The table lists the maximum gap near the Fermi level, distance to the site's neighbours and change in volume per atom of 10 antimony-doped crystals, calculated with r2SCAN+D3(BJ) in GPAW.

```
crystal    crystal structure                      defect  max. gap near the Fermi level (eV)  mean distance to neighbours (Å)  change in volume (%)
TiSnSeS3                P3m1  Sb-doped, cell of 24 atoms                                0.21                            2.875                  1.63
GeSeS                   P3m1  Sb-doped, cell of 27 atoms                                0.31                            2.596                  2.31
WMo3Se4S4                R3m  Sb-doped, cell of 24 atoms                                0.50                            2.734                  0.35
GaInTeSe                 R3m  Sb-doped, cell of 28 atoms                                0.67                            2.604                 -1.04
WTeSe                 P6_3mc  Sb-doped, cell of 24 atoms                                0.67                            2.711                  0.50
Al2TeSe               P6_3mc  Sb-doped, cell of 32 atoms                                0.74                            2.608                  0.73
Ga2SeS                   R3m  Sb-doped, cell of 28 atoms                                1.11                            2.584                  1.57
Al2GaAs3                P3m1  Sb-doped, cell of 24 atoms                                1.37                            2.577                  1.99
SiH                    P-3m1  Sb-doped, cell of 36 atoms                                1.68                            1.703                  2.92
SiO2                  I4/mcm  Sb-doped, cell of 24 atoms                                2.90                            2.009                  3.93
```

A larger distance to the site's neighbours is, in most cases, accompanied by a smaller maximum gap near the Fermi level. Compared with Sb-doped GeSeS, Sb-doped WTeSe has a larger distance to the site's neighbours (2.711 Å against 2.596 Å) but a larger maximum gap near the Fermi level (0.67 eV against 0.31 eV), contrary to the trend. Sb-doped SiO2 has the largest maximum gap near the Fermi level in the table, and Sb-doped TiSnSeS3 has the smallest maximum gap near the Fermi level. The mean maximum gap near the Fermi level is 0.60 eV among the 7 crystals that contain selenium and 1.98 eV among the rest.